The table lists the minimum direct gaps of 11 crystals that contain zinc, calculated with G0W0@PBE in VASP 6.6.1. The crystal structures had previously been relaxed with PBE+D3(BJ). The mean atomic mass is fixed by the formula and is not an output of the calculations.

| crystal | structure | minimum direct gap (eV) | mean atomic mass (u) |
|---|---|---|---|
| CaZnCl4 | P2/m | 6.2 | 41.2 |
| ZnCdCl4 | P2/m | 5.6 | 53.3 |
| ZnSe | wurtzite | 2.4 | 72.2 |
| ZnSe | zinc blende | 2.4 | 72.2 |
| ZnSiN2 | R3m | 2.0 | 30.4 |
| ZnO | wurtzite | 1.9 | 40.7 |
| ZnO | P6_3/mmc | 1.9 | 40.7 |
| ZnO | P4_2/mnm | 1.9 | 40.7 |
| ZnO | zinc blende | 1.7 | 40.7 |
| Zn2AsI | P3m1 | 1.0 | 83.1 |
| Zn2IN | P3m1 | 0.8 | 67.9 |

The minimum direct gap ranges from 0.8 eV for Zn2IN to 6.2 eV for CaZnCl4. Across this table, the mean atomic mass gives no clear guide to the minimum direct gap. The mean atomic mass hardly differs between CaZnCl4 and ZnO (P6_3/mmc) (41.2 u, 40.7 u), while the minimum direct gap does: 6.2 eV against 1.9 eV.